### Crystals of space group Immm: calculated mean nearest-neighbour distance, formation energy and band gap

Here we look at 6 crystals of space group Immm. Their mean nearest-neighbour distance, formation energy and band gap, as listed below, are results of calculations with PBE, performed in the unnamed plane-wave code. Only the mean atomic mass is not a calculated quantity here, as it follows from the formula.

\begin{tabular}{lrrrr}
\hline
crystal & mean nearest-neighbour distance (Å) & formation energy (eV/atom) & band gap (eV) & mean atomic mass (u) \\
\hline
Cd3Se2S & 2.79 & -0.49 & 0.0 & 87.9 \\
Li2PdSe2 & 2.50 & -0.80 & 0.3 & 55.6 \\
Cr2MoN3 & 2.06 & -0.31 & 0.0 & 40.3 \\
V2MoN3 & 2.07 & -0.65 & 0.0 & 40.0 \\
Li2PdS2 & 2.38 & -0.90 & 0.6 & 36.9 \\
Li2PdO2 & 1.97 & -1.37 & 1.2 & 30.5 \\
\hline
\end{tabular}

When we compare band gap and formation energy, we find that they tend to move in opposite directions: a larger band gap mostly goes with a lower formation energy.